This entry lists 8 crystals that contain arsenic together with their volume per atom and minimum optical phonon frequency, which I obtained from r2SCAN+D3(BJ) calculations in GPAW.

```
crystal    structure  volume per atom (Å³)  min. optical phonon at Γ (cm⁻¹)
AsI3            P6_3                  41.2                            32.72
Al2AsP           R3m                  21.5                            94.78
Li2AuAs      Heusler                  14.6                            86.57
Al3BAs2P2       P3m1                  19.3                            70.89
Li2CuAs      Heusler                  12.9                            64.39
InAs        wurtzite                  27.9                            39.67
GaTlAsP         Pmm2                  24.7                            51.10
AsI3             R-3                  38.3                            38.33
```

The minimum optical phonon frequency ranges from 32.72 cm⁻¹ for AsI3 (P6_3) to 94.78 cm⁻¹ for Al2AsP. On the whole, the volume per atom is smaller where the minimum optical phonon frequency is higher. Compare Al2AsP with Li2CuAs: the first has the higher minimum optical phonon frequency (94.78 cm⁻¹ against 64.39 cm⁻¹) and still the larger volume per atom (21.5 Å³ against 12.9 Å³).